The table lists the calculated transverse speed of sound, band gap, bulk modulus and Poisson's ratio of 12 crystals of space group Pm-3m, obtained at the PBEsol level with Quantum ESPRESSO.

```
crystal   transverse speed of sound (km/s)  band gap (eV)  bulk modulus (GPa)  Poisson's ratio
Cs4IBr3                               1.18          4.074                11.3             0.30
LiAg3Br4                              1.41          0.610                46.7             0.38
RbK3Br4                               1.62          4.290                15.4             0.28
ScPb3Se4                              1.77          0.000                58.6             0.32
La3PbTe4                              1.77          0.000                56.1             0.32
BaCd3F8                               1.88          3.239                92.3             0.39
Pb4TeS3                               1.95          0.000                56.0             0.27
Sc4Bi3Sb                              2.12          0.000                66.3             0.28
KNa3Cl4                               2.49          4.737                23.4             0.26
La3AlN                                2.76          0.000                71.8             0.24
YRh3C                                 3.03          0.000               222.2             0.32
Sc3AlN4                               6.30          0.291               216.9             0.19
```

- At one end of the range was Sc3AlN4, with a transverse speed of sound of 6.30 km/s. At the other was Cs4IBr3, with 1.18 km/s.
- The transverse speed of sound and the bulk modulus tended to go up together in this table.
- The tendency did not hold for KNa3Cl4 and ScPb3Se4. Although KNa3Cl4 had the higher transverse speed of sound, 2.49 km/s against 1.77 km/s, its bulk modulus was lower (23.4 GPa against 58.6 GPa).
- The mean transverse speed of sound was 3.40 km/s for the 3 crystals that contain scandium and 2.01 km/s for the remainder.